The 17 point defects in crystals that contain aluminium in the following table are characterised by their outward shift of the neighbours and maximum shift of a host atom, each value being the result of a calculation with PET-OMat-S in UPET 0.3.1.

```json
[
  {"crystal": "Ga3AlN4", "crystal structure": "P-43m", "defect": "Al-on-Ga antisite, cell of 32 atoms", "mean outward shift of neighbours (Å)": -0.06, "max. shift of a host atom (Å)": 0.056},
  {"crystal": "AlInCdO4", "crystal structure": "R3m", "defect": "O vacancy (site 1 of 4), cell of 27 atoms", "mean outward shift of neighbours (Å)": -0.11, "max. shift of a host atom (Å)": 0.410},
  {"crystal": "AlB4P5", "crystal structure": "Cm", "defect": "B vacancy (site 3 of 4), cell of 29 atoms", "mean outward shift of neighbours (Å)": -0.03, "max. shift of a host atom (Å)": 0.182},
  {"crystal": "GaAlN2", "crystal structure": "P3m1", "defect": "Al-on-Ga antisite, cell of 36 atoms", "mean outward shift of neighbours (Å)": -0.05, "max. shift of a host atom (Å)": 0.061},
  {"crystal": "Al2GaN3", "crystal structure": "P3m1", "defect": "Al-on-Ga antisite, +2% biaxial strain in the (0001) plane, cell of 24 atoms", "mean outward shift of neighbours (Å)": -0.05, "max. shift of a host atom (Å)": 0.057},
  {"crystal": "AlN", "crystal structure": "–", "defect": "N-on-Al antisite, sheet, cell of 32 atoms", "mean outward shift of neighbours (Å)": -0.35, "max. shift of a host atom (Å)": 0.354},
  {"crystal": "AlCuSe2", "crystal structure": "I-42d", "defect": "Cu-on-Al antisite, cell of 32 atoms", "mean outward shift of neighbours (Å)": -0.02, "max. shift of a host atom (Å)": 0.101},
  {"crystal": "Ti6Al16Ir7", "crystal structure": "Fm-3m", "defect": "Ti-on-Al antisite (13-fold site), cell of 29 atoms", "mean outward shift of neighbours (Å)": 0.01, "max. shift of a host atom (Å)": 0.042},
  {"crystal": "Al6Sb3As2P", "crystal structure": "P3m1", "defect": "Sb vacancy (site 2 of 3), cell of 47 atoms", "mean outward shift of neighbours (Å)": -0.27, "max. shift of a host atom (Å)": 0.417},
  {"crystal": "GaAlP2", "crystal structure": "R3m", "defect": "Al-on-Ga antisite, cell of 28 atoms", "mean outward shift of neighbours (Å)": -0.01, "max. shift of a host atom (Å)": 0.006},
  {"crystal": "AlIn2Sb3", "crystal structure": "I-4m2", "defect": "Al vacancy, cell of 29 atoms", "mean outward shift of neighbours (Å)": -0.30, "max. shift of a host atom (Å)": 0.314},
  {"crystal": "Al2In2As3P", "crystal structure": "R3m", "defect": "In-on-P antisite, cell of 32 atoms", "mean outward shift of neighbours (Å)": 0.18, "max. shift of a host atom (Å)": 0.293},
  {"crystal": "YAl2N3", "crystal structure": "Cmc2_1", "defect": "N vacancy (3-fold site), cell of 35 atoms", "mean outward shift of neighbours (Å)": -0.02, "max. shift of a host atom (Å)": 0.081},
  {"crystal": "GaAlAs2", "crystal structure": "P3m1", "defect": "As vacancy (next to 1 Al and 3 Ga), +2.4% biaxial strain in the (0001) plane, cell of 31 atoms", "mean outward shift of neighbours (Å)": -0.10, "max. shift of a host atom (Å)": 0.463},
  {"crystal": "Al2Ru", "crystal structure": "Fddd", "defect": "Al vacancy, cell of 23 atoms", "mean outward shift of neighbours (Å)": -0.07, "max. shift of a host atom (Å)": 0.260},
  {"crystal": "Al3Ga2As3P2", "crystal structure": "Cm", "defect": "Ga vacancy (next to 1 As and 3 P), cell of 29 atoms", "mean outward shift of neighbours (Å)": -0.08, "max. shift of a host atom (Å)": 0.207},
  {"crystal": "AlInAsP", "crystal structure": "Pmm2", "defect": "As-on-In antisite, cell of 32 atoms", "mean outward shift of neighbours (Å)": -0.01, "max. shift of a host atom (Å)": 0.032}
]
```

The outward shift of the neighbours and the maximum shift of a host atom tend to run in opposite directions: where the outward shift of the neighbours is larger, the maximum shift of a host atom is mostly smaller. Compare the In-on-P antisite in Al2In2As3P and the Al-on-Ga antisite in Ga3AlN4. Although the outward shift of the neighbours of the In-on-P antisite in Al2In2As3P is larger (0.18 Å against −0.06 Å), its maximum shift of a host atom (0.293 Å) is larger than the 0.056 Å of the Al-on-Ga antisite in Ga3AlN4. Among these crystals the maximum shift of a host atom is largest for the As vacancy in GaAlAs2, at 0.463 Å, and smallest for the Al-on-Ga antisite in GaAlP2, at 0.006 Å.